**Crystals that contain tin compared by transverse speed of sound, density, Poisson's ratio and longitudinal speed of sound**

Given: the transverse speed of sound, density, Poisson's ratio and longitudinal speed of sound of 6 crystals that contain tin, as calculated with PBE in Quantum ESPRESSO 7.5. PBE usually gives volumes slightly larger than measured, and so densities slightly too low.

| crystal | structure | transverse speed of sound (km/s) | density (g/cm³) | Poisson's ratio | longitudinal speed of sound (km/s) |
|---|---|---|---|---|---|
| LaSn2Pb | P4/mmm | 1.70 | 8.36 | 0.298 | 3.172 |
| SnS | rock salt | 2.50 | 5.00 | 0.262 | 4.408 |
| Zn4SiSnO8 | F-43m | 2.60 | 5.74 | 0.387 | 6.048 |
| GeSnO4 | Cmmm | 3.98 | 6.34 | 0.272 | 7.117 |
| TiSnO4 | P-42_1m | 4.12 | 5.50 | 0.286 | 7.529 |
| Si5SnC6 | P3m1 | 6.21 | 4.02 | 0.182 | 9.961 |

Crystals with a higher Poisson's ratio mostly have a higher density. Zn4SiSnO8 breaks this tendency: its Poisson's ratio is higher than that of LaSn2Pb (0.387 against 0.298), yet its density is lower (5.74 g/cm³ against 8.36 g/cm³). Of these, LaSn2Pb has the highest density (8.36 g/cm³) and Si5SnC6 the lowest density (4.02 g/cm³).